# Computed values: density and volume per atom of crystals that contain carbon

This table holds calculated density and volume per atom for 13 crystals that contain carbon. The method was PBE, run in CP2K. The mean atomic mass comes from the formula alone. No calculation is needed for it.

```
crystal    structure  density (g/cm³)  mean atomic mass (u)  volume per atom (Å³)
Si4GeSnC2         Cm             3.98                  41.0                17.080
HfSnC2         P-4m2             8.08                  80.3                16.503
Ge2SnC2          R3m             5.96                  57.6                16.043
HfTiC            R3m             8.89                  79.5                14.843
PtSi2SnC2       Imm2             7.56                  65.7                14.427
Ta2Nb4C3       P-3m1            10.11                  85.5                14.039
Ta2Nb3C5        R-3m            10.42                  70.1                11.168
Ta2NbC3        P-3m1            12.22                  81.8                11.117
Ta3CN2           R32            14.68                  97.1                10.989
MgGaHC        P4/mmm             4.05                  26.8                10.985
TaNbCN          P3m1            11.45                  75.0                10.876
TaW2MoCN3       P3m1            13.89                  87.3                10.439
TaVWC3          P3m1            12.25                  75.3                10.207
```

In volume per atom, Si4GeSnC2 leads the table with 17.080 Å³. TaVWC3 comes last with 10.207 Å³. Where the density is higher, the volume per atom is mostly smaller. Check HfTiC and MgGaHC for yourself. HfTiC has the higher density (8.89 g/cm³, against 4.05 g/cm³ for MgGaHC), yet its volume per atom (14.843 Å³) is larger than that of MgGaHC (10.985 Å³). Density is mean atomic mass divided by volume per atom. HfTiC has the larger volume per atom. Its mean atomic mass is also higher, 79.5 u against 26.8 u for MgGaHC. The mass difference is large enough to make HfTiC the denser crystal. Compare Si4GeSnC2 and MgGaHC. Their density is close, at 3.98 g/cm³ and 4.05 g/cm³. Their volume per atom is far apart, at 17.080 Å³ and 10.985 Å³.